The table below lists the surface energy, work function and mean nearest-neighbour distance of 8 films that contain tin, all calculated with PBE in the unnamed code.

| crystal | crystal structure | film | surface energy (J/m²) | work function (eV) | mean nearest-neighbour distance (Å) |
|---|---|---|---|---|---|
| PtSi2SnC2(010) | Imm2 | 4.8 Å | 1.6 | 4.86 | 1.98 |
| SiGe2Sn3C6(010) | Cm | 5.1 Å | 1.6 | 4.81 | 1.89 |
| Si3GeSn2C4(11-20) | P3m1 | 5.2 Å | 1.1 | 4.66 | 1.96 |
| NbSn2(010) | Fddd | 5.0 Å | 1.0 | 3.97 | 2.77 |
| Cu3AuSn4(010) | C2/m | 6.4 Å | 0.8 | 4.33 | 2.64 |
| Si3Ge3Sn2C2(010) | Cm | 7.5 Å | 0.7 | 4.44 | 2.09 |
| AuSn(10-10) | NiAs type | 7.6 Å | 0.5 | 4.14 | 2.83 |
| SnPb4S5(100) | I4/mmm | 6.3 Å | 0.5 | 3.89 | 2.75 |

The 4 crystals that contain carbon have a mean surface energy of 1.2 J/m², compared with 0.7 J/m² for the others. As a rule, though not in every case, the crystals with a higher surface energy are also those with a larger work function. NbSn2(010) and Si3Ge3Sn2C2(010) go against this tendency: with a surface energy of 1.0 J/m², NbSn2(010) exceeds Si3Ge3Sn2C2(010) (0.7 J/m²) in this respect, yet its work function, 3.97 eV, is smaller than that of Si3Ge3Sn2C2(010), 4.44 eV.